# Crystals of space group C2: minimum direct gap and mean nearest-neighbour distance from calculations

For 7 crystals of space group C2 we calculated the minimum direct gap and mean nearest-neighbour distance with AM05 in SIESTA, and the table collects the results. The mean atomic mass is not a calculated result. It follows directly from the formula.

| crystal | minimum direct gap (eV) | mean nearest-neighbour distance (Å) | mean atomic mass (u) |
|---|---|---|---|
| Ga3In5Te8 | 0.41 | 2.8382 | 112.75 |
| Ga3In5Se8 | 0.80 | 2.6650 | 88.44 |
| Ga3In5S8 | 0.98 | 2.5472 | 64.98 |
| Ga3In5P8 | 0.61 | 2.4493 | 64.44 |
| AgAsO2 | 2.52 | 1.9250 | 53.70 |
| Si2TeS3 | 2.10 | 2.2262 | 46.66 |
| Si2SnO6 | 3.40 | 1.6707 | 30.10 |

The mean nearest-neighbour distance spans from 1.6707 Å for Si2SnO6 up to 2.8382 Å for Ga3In5Te8. In general, a higher mean atomic mass comes with a larger mean nearest-neighbour distance in this table, with some exceptions.

Not every pair fits. For AgAsO2 the mean atomic mass is 53.70 u and for Si2TeS3 it is 46.66 u, so AgAsO2 is ahead there. Its mean nearest-neighbour distance, however, is smaller: 1.9250 Å for AgAsO2, 2.2262 Å for Si2TeS3. In the series Ga3In5S8 2.5472 Å, Ga3In5Se8 2.6650 Å, Ga3In5Te8 2.8382 Å we swap one element for the next one down its group, and each swap raises the mean nearest-neighbour distance.